Calculations with PBEsol+D3(BJ) in GPAW 26.7.0 supplied the band gap, ionisation energy and electron affinity shown for the 7 sheets that contain chlorine in this table. Structural relaxation was done separately, with PBE+D3(BJ), prior to the calculations reported here.

```
crystal            form  band gap (eV)  ionisation energy (eV)  electron affinity (eV)
BiClO          2 layers          2.547                   7.469                    4.92
Bi2BrClO2  single layer          2.393                   7.174                    4.78
LiBiCl4        2 layers          2.755                   7.431                    4.68
ZnCdCl4        2 layers          3.875                   7.927                    4.05
CaCdCl4    single layer          4.016                   8.055                    4.04
MgCdCl4        3 layers          3.877                   7.856                    3.98
AlCl3          3 layers          5.162                   7.781                    2.62
```

At 8.055 eV, the ionisation energy of CaCdCl4 is the highest listed, whereas that of Bi2BrClO2, at 7.174 eV, is the lowest. On the whole, the band gap follows the ionisation energy. Where the ionisation energy is higher, the band gap is usually larger too.

Compare ZnCdCl4 with AlCl3. The former has the higher ionisation energy, 7.927 eV against 7.781 eV, but its band gap is smaller, 3.875 eV against 5.162 eV. Averaged over the 3 crystals that contain bismuth, the ionisation energy is 7.358 eV, against 7.905 eV for the rest.